This memo covers 7 films with (110) faces that contain arsenic. For each one the table gives the mean nearest-neighbour distance and surface energy, calculated with PET-OMat-S+D3(BJ) in UPET.

```
crystal       crystal structure    film  mean nearest-neighbour distance (Å)  surface energy (J/m²)
BAs(110)            zinc blende  10.2 Å                               2.0420                  1.908
GaAlAs2(110)              I-42d   6.0 Å                               2.4504                  0.917
ZnSiAs2(110)              I-42d   5.9 Å                               2.3620                  0.896
MgSnAs2(110)              I-42d   6.5 Å                               2.5987                  0.754
In2AsP(110)               I-42d  17.2 Å                               2.5703                  0.723
GaAs(110)           zinc blende   4.1 Å                               2.4222                  0.679
InAs(110)           zinc blende  17.2 Å                               2.6408                  0.658
```

The data show an inverse link between surface energy and mean nearest-neighbour distance, although some crystals may not follow it. One exception is MgSnAs2(110): its surface energy is higher than that of GaAs(110) (0.754 J/m² against 0.679 J/m²), yet its mean nearest-neighbour distance is larger (2.5987 Å against 2.4222 Å). No crystal in the table exceeds InAs(110) in mean nearest-neighbour distance (2.6408 Å), and none falls below BAs(110) (2.0420 Å).